With VASP, the mean nearest-neighbour distance and maximum atomic spin moment were computed at the PBEsol level for 7 crystals that contain phosphorus, which are collected in the following table. The mean atomic mass is not a calculated result but follows directly from the chemical formula.

```
crystal     structure  mean nearest-neighbour distance (Å)  max. spin moment of an atom (μB)  mean atomic mass (u)
NbMnP            Pnma                                2.366                             0.946                    60
EuCd2P2         P-3m1                                2.685                             6.570                    88
DyP         rock salt                                2.789                             4.783                    97
FeMoSbP          P3m1                                2.381                             1.024                    76
SrFe2P4O14        P-1                                1.617                             4.075                    26
LiCoPO4           I-4                                1.672                             2.546                    23
CsCr2P2        I4/mmm                                2.572                             2.115                    60
```

Of all entries, DyP has the largest mean nearest-neighbour distance, at 2.789 Å, and SrFe2P4O14 the smallest, at 1.617 Å. For most crystals in the table, a higher mean atomic mass is accompanied by a larger mean nearest-neighbour distance. An exception to this tendency is FeMoSbP: its mean atomic mass is higher than that of CsCr2P2 (76 u against 60 u), yet its mean nearest-neighbour distance is smaller (2.381 Å against 2.572 Å).